### A table of band gap and volume per atom for crystals of space group Cm

All of the numbers in the following table come from calculations with PBEsol, run in VASP. They give the band gap and volume per atom of 9 crystals of space group Cm.

```
crystal        band gap (eV)  volume per atom (Å³)
Mg5TeSe2S2              1.70                20.209
Zr2N2O                  1.62                11.939
Ti4Al3Mo                0.00                15.772
GaIn3As4                0.00                26.799
Ni7PtSiGe7              0.00                13.368
ZnCdHg4Te3Se3           0.00                30.486
Sn4Te3S5                0.00                26.390
Cu3Ag2Pt                0.00                13.877
Hf2NbVN4                0.00                10.588
```

- Of all the crystals listed, ZnCdHg4Te3Se3 has the largest volume per atom (30.486 Å³) and Hf2NbVN4 the smallest (10.588 Å³).
- It is worth checking whether the band gap and the volume per atom are related, but in this table there is no clear connection between them.
- Among the crystals listed, 3 contain tellurium. Their volume per atom averages 25.695 Å³, compared with 15.390 Å³ for the others.